**Mean nearest-neighbour distance and surface energy across films that contain phosphorus**

Each of the 10 films that contain phosphorus below appears with its mean nearest-neighbour distance and surface energy. The values come from calculations with MACE-MPA-0+D3(BJ) in MACE 0.3.16.

```
crystal            crystal structure    film  mean nearest-neighbour distance (Å)  surface energy (J/m²)
BaPSe3(010)                   P2_1/c   8.1 Å                                 2.43                  0.539
Ga2SbP(100)                   Pmn2_1   4.1 Å                                 2.40                  0.619
In6SbAs2P3(10-10)               P31m  19.2 Å                                 2.58                  0.625
InP(10-10)                  wurtzite  14.6 Å                                 2.53                  0.721
Al3P2N(11-20)                   P3m1   3.6 Å                                 2.08                  0.736
Al3SbAsP(010)                     Cm   4.1 Å                                 2.38                  0.782
GaP(11-20)                  wurtzite   3.9 Å                                 2.30                  0.892
GaAlP2(100)                   Pmn2_1   3.8 Å                                 2.30                  0.934
Mg2Be4P3N(010)                    Cm   3.5 Å                                 1.96                  1.113
Al2In2PN3(010)                    Cm   7.0 Å                                 1.97                  1.319
```

At the top of the range in mean nearest-neighbour distance stands In6SbAs2P3(10-10) with 2.58 Å. At the bottom stands Mg2Be4P3N(010) with 1.96 Å. As a rule, the crystals with the larger mean nearest-neighbour distance show the lower surface energy. One exception involves In6SbAs2P3(10-10) and BaPSe3(010). Although In6SbAs2P3(10-10) has the larger mean nearest-neighbour distance, with 2.58 Å against 2.43 Å, its surface energy of 0.625 J/m² is higher than that of BaPSe3(010), 0.539 J/m².